**Computed density and lattice parameter a of crystals of space group Fm-3m that contain fluorine**

This log entry collects the density and lattice parameter a of 9 crystals of space group Fm-3m that contain fluorine, calculated at the PBEsol level in SIESTA. The mean atomic mass follows from the formula alone and is not an output of the runs.

```
crystal	density (g/cm³)	a (Å)	mean atomic mass (u)
Cs2TlFeF6	5.6	9.1447	64
Cs2SnF6	4.6	8.9874	55
Cs2GeF6	4.4	8.8246	50
Cs2SiF6	4.1	8.6906	45
Cs2MgZnF6	5.3	8.3949	47
ZrCoF6	3.4	8.0211	33
K2NiF6	3.2	8.0162	28
HfCoF6	4.6	7.9921	44
SiF3	2.4	7.7824	21
```

As a rule, though with exceptions, the lattice parameter a is larger in crystals whose mean atomic mass is higher. Not every pair follows the tendency. The mean atomic mass of Cs2MgZnF6 is higher than that of Cs2SiF6 (47 u versus 45 u), while its lattice parameter a of 8.3949 Å is smaller than the 8.6906 Å of Cs2SiF6.

Those that contain caesium, 5 in number, average a lattice parameter a of 8.8084 Å. For the other crystals the mean is 7.9529 Å. For Cs2SiF6 8.6906 Å, Cs2GeF6 8.8246 Å, Cs2SnF6 8.9874 Å, where only one element changes down a group, the lattice parameter a rises steadily. Of all entries, Cs2TlFeF6 comes out with the largest lattice parameter a (9.1447 Å) and SiF3 with the smallest lattice parameter a (7.7824 Å).